## Computed mean nearest-neighbour distance and density of states near the Fermi level, crystals that contain gallium

This page collects mean nearest-neighbour distance and density of states near the Fermi level for 13 crystals that contain gallium. All values come from r2SCAN+rVV10 calculations in the unnamed code.

```
crystal             structure  mean nearest-neighbour distance (Å)  DOS within 0.2 eV of the Fermi level (states/eV per atom)
Ga2TeSe2                 R-3m                               2.5891                                                       0.26
AlGa3Bi2As2              Cmm2                               2.5487                                                       0.02
GaNi4Ge3                Im-3m                               2.5160                                                       0.36
GaRh5P                 P4/mmm                               2.4563                                                       0.67
GaCo                CsCl type                               2.4555                                                       0.61
Ga2IN                   P-6m2                               2.4091                                                       0.15
GaNiPdAs               Pmn2_1                               2.3921                                                       0.29
Nb2GaC                   R-3m                               2.3420                                                       0.43
Sc3GaO                  Pm-3m                               2.3415                                                       0.58
Ti2GaC                   R-3m                               2.2809                                                       0.31
GaInSbN                    Cm                               2.1873                                                       0.22
Sc2GaC2                I4/mmm                               2.0373                                                       0.38
AlGaO3       cubic perovskite                               1.9570                                                       0.35
```

The mean nearest-neighbour distance does not follow the density of states near the Fermi level in any clear way here. At the top of the range for density of states near the Fermi level stands GaRh5P with 0.67 states/eV per atom. At the bottom stands AlGa3Bi2As2 with 0.02 states/eV per atom.